The lattice parameter b, transverse speed of sound, lattice parameter c and Young's modulus shown here for 10 crystals of space group F222 were obtained by calculation, with PET-MAD-S 1.6 as the method and UPET as the program.

```
crystal      b (Å)  transverse speed of sound (km/s)  c (Å)  Young's modulus (GPa)
HfNbGe4     8.7521                              3.15  8.985                    222
TiWSi2Ge2   8.6649                              3.75  8.387                    279
ZrTiSi2Ge2  8.7010                              3.68  8.839                    191
TiNbGe4     8.6432                              3.50  8.815                    219
TiNbSi4     8.2940                              5.05  8.598                    294
TiNbSi2Ge2  8.5046                              4.13  8.686                    255
ZrNbGe4     8.8338                              3.43  8.996                    216
TaNbGe4     8.8924                              3.24  8.685                    245
TiTaSi2Ge2  8.4239                              3.66  8.730                    255
TiMoSi2Ge2  8.3453                              4.29  8.662                    291
```

As a rule, though not a strict one, the crystals with a larger lattice parameter b are those with a lower transverse speed of sound. One exception is TiWSi2Ge2 compared with TiTaSi2Ge2. Although the lattice parameter b of TiWSi2Ge2 is larger, at 8.6649 Å against 8.4239 Å, its transverse speed of sound of 3.75 km/s is higher than the 3.66 km/s of TiTaSi2Ge2. Likewise, when we compare ZrTiSi2Ge2 with TiNbGe4, ZrTiSi2Ge2 has the larger lattice parameter b of the two, at 8.7010 Å versus 8.6432 Å, whereas its transverse speed of sound, 3.68 km/s, is higher than that of TiNbGe4, which is 3.50 km/s. The mean transverse speed of sound is 4.09 km/s for the 6 crystals that contain silicon and 3.33 km/s for all the others.